How crystals of space group Pmm2 compare in formation energies

None of the numbers below were measured. The formation energies of these 14 crystals of space group Pmm2 were calculated with PBE in Quantum ESPRESSO 7.5. Unlike the other properties, the mean atomic mass needs no calculation beyond simple arithmetic, since it comes straight from the formula.

```
crystal      formation energy (eV/atom)  mean atomic mass (u)
CoNiPt2                          -0.058                 126.9
Sc2Zn4CoPb4                      -0.060                 112.7
Ag5PdSn2                         -0.102                 110.4
Mg3Ga2Pt3                        -0.504                  99.7
InSbAsP                           0.013                  85.6
CoPtSi2                          -0.458                  77.5
ZnCdFeNi                          0.167                  73.1
ZrHf2CrN4                        -1.381                  69.5
TaNb3C2N2                        -0.850                  64.0
MnFe2CoNi8                       -0.100                  57.9
SrZrTiPbO6                       -2.779                  53.0
GeSn3O8                          -1.535                  46.4
Ti3Mo5N8                         -0.893                  46.0
ZrNb3O8                          -2.644                  41.5
```

ZnCdFeNi has the highest formation energy in the table, at 0.167 eV/atom, and SrZrTiPbO6 the lowest, at -2.779 eV/atom. Look down the table and a trend appears: crystals whose mean atomic mass is higher usually have a formation energy that is higher. Ag5PdSn2 and ZnCdFeNi go against this trend. Ag5PdSn2 has the higher mean atomic mass (110.4 u against 73.1 u), yet its formation energy is lower, at -0.102 eV/atom against 0.167 eV/atom. Likewise, Mg3Ga2Pt3 has a higher mean atomic mass than MnFe2CoNi8 (99.7 u and 57.9 u respectively), yet its formation energy is lower: -0.504 eV/atom, compared with -0.100 eV/atom for MnFe2CoNi8. Split the table in two. The 3 crystals that contain oxygen average -2.319 eV/atom in formation energy, the others -0.384 eV/atom.